I calculated the band gaps for 10 crystals of space group Fm-3m that contain fluorine with PBEsol, using VASP, and list the results below. Before these calculations, I relaxed all structures with PBE. The mean atomic mass column comes from the formula alone, not from the calculations.

| crystal | band gap (eV) | mean atomic mass (u) |
|---|---|---|
| Tl3RuF6 | 0.0 | 83 |
| BaWF6 | 0.0 | 54 |
| Tl3IrF6 | 1.2 | 92 |
| KTlF3 | 1.7 | 60 |
| Tl3BiF6 | 1.8 | 94 |
| ScTl3F6 | 3.1 | 77 |
| Cs2ScInF6 | 4.1 | 54 |
| HfZnF6 | 6.1 | 45 |
| Rb2CaMgF6 | 6.6 | 35 |
| K2SiF6 | 7.1 | 24 |

Taking only the 5 crystals that contain thallium, the mean band gap is 1.6 eV, compared with 4.8 eV for all other entries. Crystals with a larger band gap mostly have a lower mean atomic mass. Tl3BiF6 and BaWF6 go against this: Tl3BiF6 has the larger band gap of the two (1.8 eV against 0.0 eV), yet its mean atomic mass is higher (94 u against 54 u). I expect the band gaps from PBEsol to be smaller than measured ones, as is usual for this method.